**Mean nearest-neighbour distance, Debye temperature and shear modulus for a set of crystals of the CsCl type that contain ruthenium**

This table records the mean nearest-neighbour distance, Debye temperature and shear modulus calculated for 6 crystals of the CsCl type that contain ruthenium. VASP was used with r2SCAN throughout.

```
crystal,mean nearest-neighbour distance (Å),elastic Debye temperature (K),shear modulus (GPa)
TiRu,2.658,507.5,118.79
AlRu,2.585,538.7,118.48
RuSi,2.526,528.7,116.46
HfRu,2.794,366.0,110.39
ZrRu,2.824,399.1,89.99
LuRu,2.876,269.3,56.77
```

In most cases, a larger mean nearest-neighbour distance went with a lower Debye temperature. One counterexample was AlRu, whose mean nearest-neighbour distance of 2.585 Å was larger than that of RuSi, at 2.526 Å. Its Debye temperature, 538.7 K, was nevertheless higher than the 528.7 K found for RuSi. The mean nearest-neighbour distance showed no steady trend down the group in the series TiRu 2.658 Å, ZrRu 2.824 Å, HfRu 2.794 Å.